Band gaps across crystals that contain oxygen

This table holds calculated values of band gaps for 8 crystals that contain oxygen. The calculations used r2SCAN and were run in VASP. The mean atomic mass column is computed from the chemical formula alone.

<table>
<tr><th>crystal</th><th>mean atomic mass (u)</th><th>band gap (eV)</th></tr>
<tr><td>Sr2TeO (R-3m)</td><td>79.7</td><td>1.4</td></tr>
<tr><td>ZrO2 (I4_1/amd)</td><td>41.1</td><td>4.5</td></tr>
<tr><td>LiNbO3 (cubic perovskite)</td><td>29.6</td><td>2.1</td></tr>
<tr><td>MgO (I4/mmm)</td><td>20.2</td><td>5.7</td></tr>
<tr><td>MgO (Pm)</td><td>20.2</td><td>4.1</td></tr>
<tr><td>SiO2 (I4_122)</td><td>20.0</td><td>5.6</td></tr>
<tr><td>SiO2 (I4/mmm)</td><td>20.0</td><td>6.1</td></tr>
<tr><td>AlH2O2 (P-3m1)</td><td>12.2</td><td>0.0</td></tr>
</table>

Across the table, the band gap and the mean atomic mass vary without a clear connection. No crystal in the table exceeds the band gap of SiO2 (I4/mmm), and none falls below that of AlH2O2.